The table lists the density, formation energy, mean nearest-neighbour distance and minimum optical phonon frequency of 9 crystals of two elements. All values were calculated with r2SCAN in the unnamed code.

| crystal | structure | density (g/cm³) | formation energy (eV/atom) | mean nearest-neighbour distance (Å) | min. optical phonon at Γ (cm⁻¹) |
|---|---|---|---|---|---|
| Si3C | R3m | 2.72 | 0.2759 | 2.024 | 161 |
| SnF3 | Fm-3m | 3.54 | -2.5693 | 2.028 | -28 |
| VN | WC type | 6.36 | -1.3564 | 2.053 | 557 |
| BeCu2 | cubic Laves | 6.39 | 0.3580 | 2.455 | -148 |
| SnC | P6_3mc | 6.75 | 0.6940 | 2.185 | 59 |
| In2O3 | Pbcn | 7.47 | -1.8109 | 2.142 | 96 |
| V2W | cubic Laves | 11.25 | -0.0534 | 2.603 | 152 |
| Ta2Ru | I4/mmm | 15.56 | -0.3307 | 2.754 | 147 |
| NbW3 | Cu3Au type | 15.94 | 0.5538 | 2.874 | 101 |

Knowing the minimum optical phonon frequency of a crystal in this table does not help predict its mean nearest-neighbour distance. Of all crystals listed, VN has the highest minimum optical phonon frequency (557 cm⁻¹). BeCu2 has the lowest minimum optical phonon frequency (-148 cm⁻¹). Some phonon frequencies in the table may be negative. These are imaginary frequencies. Their presence means the structure cannot be stable in the form shown.